**Crystals that contain cobalt: volume per atom and density**

Calculated values of volume per atom and density follow for 17 crystals that contain cobalt. Method: PET-OMat-S. Program: UPET. Mean atomic mass is included for reference. It is derived from the formula alone.

```
crystal             volume per atom (Å³)  mean atomic mass (u)  density (g/cm³)
VCoB2 (I-4m2)                       8.47                 32.87              6.4
CrAlCo2 (Heusler)                  11.61                 49.21              7.0
Al4Co2WMo (Pmm2)                   13.88                 63.20              7.6
Zn2AlCo3 (I4/mmm)                  11.80                 55.76              7.8
CoNi6IrSi4Ge4 (Pm)                 13.17                 62.89              7.9
Mn3Fe3Co2 (P-4m2)                  11.37                 56.28              8.2
Mn2CoNiGe2 (P-6m2)                 12.42                 62.13              8.3
FeCo (P4/mmm)                      11.33                 57.39              8.4
FeCo2 (C2/m)                       11.16                 57.90              8.6
GaFe2Co (F-43m)                    11.58                 60.09              8.6
Co3Cu4 (R-3m)                      11.37                 61.57              9.0
MnFe2Co (P3m1)                     10.31                 56.39              9.1
VCo2Pd2Ge (P-6m2)                  13.58                 75.71              9.3
CoReSi2 (P2_1)                     12.67                 75.33              9.9
Cd3CoAgRu3 (P4mm)                  16.50                100.91             10.2
TaCo6Mo (P4/mmm)                   11.76                 78.81             11.1
Co3Au3Sn2 (P-6m2)                  16.41                125.64             12.7
```

The volume per atom of Cd3CoAgRu3 is the largest in the set (16.50 Å³). The volume per atom of VCoB2 is the smallest (8.47 Å³). The trend is positive. Crystals whose volume per atom is larger usually show a higher mean atomic mass. CrAlCo2 and FeCo2 do not fit. With 11.61 Å³ against 11.16 Å³, CrAlCo2 has the larger volume per atom. Its mean atomic mass, 49.21 u, is nonetheless lower than that of FeCo2, 57.90 u. The same kind of exception occurs for Zn2AlCo3 and Co3Cu4. Zn2AlCo3 has the larger volume per atom, 11.80 Å³ compared with 11.37 Å³. Its mean atomic mass, however, is lower, 55.76 u compared with 61.57 u.